Elastic constant C11, elastic constant C44, lattice parameter a and elastic constant C12 of crystals of space group I4/m

For 10 crystals of space group I4/m I calculated the elastic constant C11, elastic constant C44, lattice parameter a and elastic constant C12 with PET-OMat-S+D3(BJ), running the calculations in UPET. The table lists the results.

| crystal | C11 (GPa) | C44 (GPa) | a (Å) | C12 (GPa) |
|---|---|---|---|---|
| TaF5 | 18.4 | 13 | 6.57 | 7.3 |
| NbF5 | 15.2 | 10 | 6.59 | 7.3 |
| Cs2SrZnBr6 | 32.7 | 6 | 7.84 | 14.8 |
| In2Te5 | 48.2 | 14 | 8.01 | 8.8 |
| Ga2Te5 | 49.5 | 20 | 7.90 | 5.9 |
| Cs2ZnPbBr6 | 33.3 | 6 | 7.83 | 16.3 |
| AsF5 | 12.2 | 12 | 6.53 | 8.1 |
| Sc4InN5 | 376.2 | 147 | 7.14 | 110.2 |
| BiF5 | 22.3 | 13 | 6.58 | 9.2 |
| PF5 | 15.5 | 14 | 6.41 | 12.4 |

Of all the crystals here, In2Te5 has the largest lattice parameter a (8.01 Å) and PF5 the smallest lattice parameter a (6.41 Å). As a rule, the lattice parameter a is larger where the elastic constant C11 is higher, though not in every case. TaF5 has a higher elastic constant C11 than NbF5 (18.4 GPa against 15.2 GPa), yet its lattice parameter a is smaller (6.57 Å against 6.59 Å).